# Band gaps of crystals that contain bismuth

LDA calculations performed in PySCF 2.15.1 provide the band gaps of the 13 crystals that contain bismuth collected here. Prior to these calculations, all structures were relaxed with r2SCAN+D3(BJ). No calculation is needed for the mean atomic mass, which follows from the composition given by the formula.

| crystal | structure | band gap (eV) | mean atomic mass (u) |
|---|---|---|---|
| Bi2Se | P-3m1 | 0.000 | 166 |
| Bi2Te2Se | Cm | 0.147 | 150 |
| BiSbTe3 | C2/m | 0.187 | 143 |
| Bi2Sb2Te5Se | R3m | 0.236 | 138 |
| Bi5SbTe4S5 | Cm | 0.260 | 122 |
| Bi5SbTe5Se4 | P3m1 | 0.300 | 141 |
| Bi5SbTe8S | Cm | 0.454 | 148 |
| Bi2Te2Se | R3m | 0.468 | 150 |
| Bi5SbS9 | Cm | 0.524 | 97 |
| Bi2S3 | C2/m | 0.538 | 103 |
| Bi3SbS6 | Cm | 0.668 | 94 |
| BiSbS3 | Cm | 0.680 | 85 |
| BiSb3S6 | Cm | 0.831 | 77 |

The band gap ranges from 0.000 eV for Bi2Se to 0.831 eV for BiSb3S6. Band gap and mean atomic mass are negatively correlated in this set: crystals whose band gap is larger mostly have a lower mean atomic mass. The trend does not hold for Bi2Te2Se (R3m) and Bi2Sb2Te5Se. Although the band gap of Bi2Te2Se (R3m), 0.468 eV, is larger than that of Bi2Sb2Te5Se, 0.236 eV, the mean atomic mass of Bi2Te2Se (R3m) (150 u) is higher than that of Bi2Sb2Te5Se (138 u). Calculations such as these cannot establish that every crystal listed can be made. Some of them exist only on paper.